## Summary of density, formation energy and lattice parameter a for crystals of the WC type

This table holds calculated density, formation energy and lattice parameter a for 8 crystals of the WC type, obtained with PBEsol in Quantum ESPRESSO. The mean atomic mass was derived from the formula rather than computed.

```
crystal  density (g/cm³)  mean atomic mass (u)  formation energy (eV/atom)   a (Å)
BN                  3.55                 12.41                       1.092  2.4566
CoAg               10.05                 83.40                       0.474  2.6653
PtRu               17.35                148.07                       0.122  2.7389
FePd               10.15                 81.13                       0.032  2.6793
FeNi                8.85                 57.27                       0.008  2.4720
FePt               15.47                125.46                      −0.104  2.6883
HfC                12.20                 95.25                      −0.230  3.2144
HfN                13.67                 96.25                      −1.548  3.0638
```

On the whole, the density rose with the lattice parameter a, though not in every case. This did not hold for HfC and PtRu. HfC had a larger lattice parameter a (3.2144 Å, against 2.7389 Å for PtRu), and yet its density was lower: 12.20 g/cm³ against 17.35 g/cm³.